### Calculated elastic constant C44, Young's modulus and minimum direct gap for a set of crystals of two elements

For 9 crystals of two elements, the elastic constant C44, Young's modulus and minimum direct gap given below were computed with the unnamed code at the r2SCAN level.

| crystal | structure | C44 (GPa) | Young's modulus (GPa) | minimum direct gap (eV) |
|---|---|---|---|---|
| MoSn2 | P6_222 | 77 | 202.12 | 0.489 |
| SiGe5 | P-3m1 | 53 | 139.89 | 0.562 |
| Si5Sn | P3m1 | 51 | 138.94 | 0.688 |
| Na2Se | P6_3/mmc | 18 | 28.27 | 1.869 |
| Hf3N4 | I-43d | 54 | 89.52 | 2.319 |
| La2O3 | P-4m2 | 23 | 100.62 | 2.529 |
| MgSe | rock salt | 48 | 113.17 | 3.439 |
| SiC7 | P3m1 | 307 | 796.21 | 3.823 |
| GeO2 | P4_12_12 | 47 | 54.51 | 4.199 |

Among the crystals considered, SiC7 has the highest elastic constant C44 (307 GPa), while Na2Se has the lowest (18 GPa). In general, the elastic constant C44 is higher where the Young's modulus is higher, although the relation is not strict.

This tendency is not without exceptions. Although Si5Sn has the higher Young's modulus (138.94 GPa against 89.52 GPa for Hf3N4), its elastic constant C44 of 51 GPa is lower than that of Hf3N4, 54 GPa. Averaged over the 3 crystals that contain silicon, the elastic constant C44 is 137 GPa. The other crystals average 44 GPa.